# Table: net spin moment per atom and band gap for crystals of space group Cm that contain oxygen

For this entry we calculated the net spin moment per atom and band gap of 6 crystals of space group Cm that contain oxygen, using SCAN as implemented in VASP. The atomic positions and cell shapes used here were obtained earlier with PBEsol. Unlike the other columns, the mean atomic mass is simply worked out from the formula.

| crystal | net moment per atom (μB) | band gap (eV) | mean atomic mass (u) |
|---|---|---|---|
| ZnNiO2 | 0.0 | 0.000 | 39.02 |
| VW2MoO10 | 0.2 | 0.000 | 48.18 |
| MnZnO2 | 0.0 | 0.000 | 38.08 |
| ZnCoO2 | 0.0 | 0.265 | 39.08 |
| Mn2WSiO7 | 0.9 | 1.348 | 39.44 |
| Mn2SiTeO7 | 0.7 | 1.527 | 34.32 |

The mean band gap is 0.088 eV among the 3 crystals that contain zinc and 0.958 eV among the rest. The band gap and the net spin moment per atom mostly rise together here, with a few crystals out of step. For ZnCoO2 and VW2MoO10 the rule breaks down. The band gap is 0.265 eV for ZnCoO2 and 0.000 eV for VW2MoO10, while the net spin moment per atom is 0.0 μB for ZnCoO2 and 0.2 μB for VW2MoO10, so the net spin moment per atom of ZnCoO2 is smaller.